For 7 crystals of space group Fd-3m we compute the band gaps with HSE06@PBE in GPAW 26.7.0. The table gives the values. We take the crystal structures as relaxed with r2SCAN and do not relax them again. The mean atomic mass does not come from the calculations. It follows from the formula.

```
crystal   band gap (eV)  mean atomic mass (u)
SnSe2               1.0                    92
TaTlO3              1.1                    87
HfS2                1.5                    81
Sn3N4               1.5                    59
In2Sn2O7            2.0                    53
NaTaO3              4.3                    50
KTaO3               4.9                    54
```

Sorting by mean atomic mass, we find that the band gap mostly falls as the mean atomic mass rises. A comparison of KTaO3 and In2Sn2O7 runs against this tendency. KTaO3 has the higher mean atomic mass of the two (54 u against 53 u), while its band gap (4.9 eV) is larger than that of In2Sn2O7 (2.0 eV). In2Sn2O7 and KTaO3 have nearly the same mean atomic mass (53 u and 54 u), but clearly different values of the band gap (2.0 eV and 4.9 eV). The largest value of the band gap belongs to KTaO3 (4.9 eV) and the smallest to SnSe2 (1.0 eV). The 3 crystals that contain tantalum have a mean band gap of 3.4 eV, and the others have one of 1.5 eV.